## Calculated longitudinal speed of sound, transverse speed of sound and Poisson's ratio of crystals of two elements

The longitudinal speed of sound, transverse speed of sound and Poisson's ratio of 8 crystals of two elements were calculated with PBEsol+D3(BJ) by means of GPAW. The values are reported in the table below.

| crystal | longitudinal speed of sound (km/s) | transverse speed of sound (km/s) | Poisson's ratio |
|---|---|---|---|
| BaHg (CsCl type) | 2.586 | 1.45 | 0.2721 |
| GaSb (zinc blende) | 4.179 | 2.36 | 0.2656 |
| Al2Au (antifluorite) | 4.797 | 2.33 | 0.3461 |
| ZnO (rock salt) | 6.521 | 3.29 | 0.3292 |
| Li2S (P6_3/mmc) | 6.892 | 3.99 | 0.2473 |
| Li2S (Pnma) | 6.936 | 4.04 | 0.2441 |
| Li2S (antifluorite) | 7.368 | 4.52 | 0.1991 |
| GaN (zinc blende) | 7.542 | 4.07 | 0.2943 |

A tendency is seen for the longitudinal speed of sound to increase with the transverse speed of sound: crystals with a higher transverse speed of sound mostly show a higher longitudinal speed of sound. The tendency does not hold for GaSb and Al2Au. Here GaSb has the higher transverse speed of sound (2.36 km/s, against 2.33 km/s for Al2Au), but its longitudinal speed of sound, 4.179 km/s, is lower than the 4.797 km/s found for Al2Au.